Below are the distance to the site's neighbours and gap between filled and empty levels of 10 point defects in crystals that contain magnesium. Every value was computed with HSE06 using the unnamed code.

| crystal | crystal structure | defect | mean distance to neighbours (Å) | gap between filled and empty levels (eV) |
|---|---|---|---|---|
| Mg3Pb4Se4S3 | R3m | 25% Sn | 2.9738 | 0.59 |
| MgSe | rock salt | In-doped, cell of 54 atoms | 2.8149 | 0.00 |
| MgO2 | Pa-3 | Ba-doped, cell of 48 atoms | 2.5296 | 5.78 |
| MgHgS2 | Cm | Ag-doped, cell of 32 atoms | 2.5177 | 0.00 |
| Mg2PN3 | Cmc2_1 | 25% Sb | 2.5127 | 0.58 |
| Mg2AlAgS4 | I-42m | Zn-doped, cell of 40 atoms | 2.3707 | 3.49 |
| MgPSe3 | – | 25% Si, sheet | 2.2404 | 0.00 |
| Mg2GeO4 | spinel | Se-doped, cell of 56 atoms | 2.1815 | 3.25 |
| Mg3BN3 | P6_3/mmc | In-doped, cell of 56 atoms | 1.9109 | 2.37 |
| MgBi2O6 | P4_2/mnm | As-doped, cell of 36 atoms | 1.8756 | 1.18 |

The distance to the site's neighbours of Ba-doped MgO2 and of Mg2PN3 with 25% Sb is nearly identical, at 2.5296 Å and 2.5127 Å, yet the gap between filled and empty levels is 5.78 eV for Ba-doped MgO2 and 0.58 eV for Mg2PN3 with 25% Sb. Knowing the distance to the site's neighbours of a crystal in this table tells one little about its gap between filled and empty levels. Taking only the 3 crystals that contain oxygen, the mean gap between filled and empty levels is 3.40 eV. For the others it is 1.00 eV.